# Crystals that contain germanium: volume per atom and density

Calculated with PBEsol in CP2K, the volume per atom and density of 8 crystals that contain germanium are collected in the table below. The mean atomic mass is not a calculated result but follows from the formula.

```
crystal     structure  volume per atom (Å³)  density (g/cm³)  mean atomic mass (u)
TiPd4Ge         P-6m2                14.946            10.11                  91.0
CeNi2Ge2       I4/mmm                16.524             8.09                  80.6
Co2NiPtGe8       C2/m                16.010             8.23                  79.4
LiCd2Ge         F-43m                19.310             6.54                  76.1
Ni4GeSn         P-6m2                12.811             9.21                  71.0
Si3Ge4Sn        I-42m                23.660             4.33                  61.7
Si2GeSn3N8         Pm                13.739             5.15                  42.6
SiGeO4          I-4m2                 9.721             4.69                  27.5
```

Among these crystals, TiPd4Ge has the highest density, at 10.11 g/cm³, while Si3Ge4Sn has the lowest, at 4.33 g/cm³. Where the mean atomic mass is higher, the density is usually higher too. The tendency does not hold for CeNi2Ge2 and Ni4GeSn. Of the two, CeNi2Ge2 has the higher mean atomic mass (80.6 u against 71.0 u), while its density is lower: 8.09 g/cm³ against 9.21 g/cm³. Compared with Ni4GeSn, CeNi2Ge2 has heavier atoms but a lower density, since they take up more room (16.524 Å³ against 12.811 Å³ per atom). The 3 crystals that contain silicon have a mean density of 4.72 g/cm³, the others one of 8.44 g/cm³.